# Crystals that contain selenium: effective electron mass, effective hole mass and minimum direct gap

The table lists the effective electron mass, effective hole mass and minimum direct gap of 6 crystals that contain selenium, calculated with r2SCAN in GPAW. All structures had been relaxed with PBE first. Mean atomic mass comes from the formula, not from the calculations.

| crystal | electron mass (mₑ) | hole mass (mₑ) | mean atomic mass (u) | minimum direct gap (eV) |
|---|---|---|---|---|
| GaCuSe2 (I-42d) | 0.06 | 0.150 | 73 | 0.32 |
| Ge6SnTe6Se (Cm) | 0.27 | 0.178 | 100 | 0.52 |
| ZnSnSeS (P3m1) | 0.43 | 0.576 | 74 | 1.44 |
| In2SeS (Pmn2_1) | 0.36 | 0.679 | 85 | 1.79 |
| Ge4Se5S3 (C2) | 1.16 | 1.665 | 65 | 2.25 |
| Mg3Se2S (P3m1) | 0.24 | 0.655 | 44 | 3.26 |

Crystals with a larger effective hole mass mostly have a larger minimum direct gap as well. In2SeS goes against this: its effective hole mass is larger than that of Mg3Se2S (0.679 mₑ against 0.655 mₑ), yet its minimum direct gap is smaller (1.79 eV against 3.26 eV). The effective hole mass is largest for Ge4Se5S3, at 1.665 mₑ, and smallest for GaCuSe2, at 0.150 mₑ.